We used VASP 6.6.1 with HSE06 to calculate the gap between filled and empty levels and maximum atomic spin moment of 12 point defects in crystals that contain manganese. The table shows what came out. The geometries were relaxed first, using r2SCAN, and then kept fixed for these calculations.

<table>
<tr><th>crystal</th><th>crystal structure</th><th>defect</th><th>gap between filled and empty levels (eV)</th><th>max. spin moment of an atom (μB)</th></tr>
<tr><td>MnBi2Te4</td><td>–</td><td>25% Sn, sheet</td><td>0.00</td><td>4.5</td></tr>
<tr><td>Mn2O3</td><td>Ia-3</td><td>Mn vacancy (site 1 of 2), cell of 39 atoms</td><td>1.69</td><td>3.8</td></tr>
<tr><td>MnCN2</td><td>R-3m</td><td>P-doped, cell of 32 atoms</td><td>2.66</td><td>4.5</td></tr>
<tr><td>MnAl2O4</td><td>spinel</td><td>Mn vacancy, cell of 27 atoms</td><td>0.00</td><td>4.2</td></tr>
<tr><td>MnH4Cl2O2</td><td>C2/m</td><td>Se-doped, cell of 36 atoms</td><td>0.97</td><td>4.6</td></tr>
<tr><td>MgMnO2</td><td>C2/m</td><td>Cr-doped, cell of 32 atoms</td><td>1.65</td><td>4.5</td></tr>
<tr><td>MnSe2O6</td><td>P2_1/c</td><td>12.5% Sb</td><td>1.79</td><td>3.0</td></tr>
<tr><td>Mn2CrO4</td><td>C2/c</td><td>N-doped, cell of 28 atoms</td><td>1.83</td><td>4.5</td></tr>
<tr><td>La2MgMnO6</td><td>R-3</td><td>Ca-doped, cell of 40 atoms</td><td>3.63</td><td>2.9</td></tr>
<tr><td>MnSb2F12</td><td>–</td><td>25% Sn, sheet</td><td>1.35</td><td>4.6</td></tr>
<tr><td>MnF2</td><td>P4_2/mnm</td><td>Ni-doped, cell of 24 atoms</td><td>4.81</td><td>4.6</td></tr>
<tr><td>MnCO3</td><td>R-3c</td><td>C vacancy, cell of 39 atoms</td><td>0.00</td><td>4.6</td></tr>
</table>

We looked for a link between the gap between filled and empty levels and the maximum atomic spin moment, but in this table there is no clear one.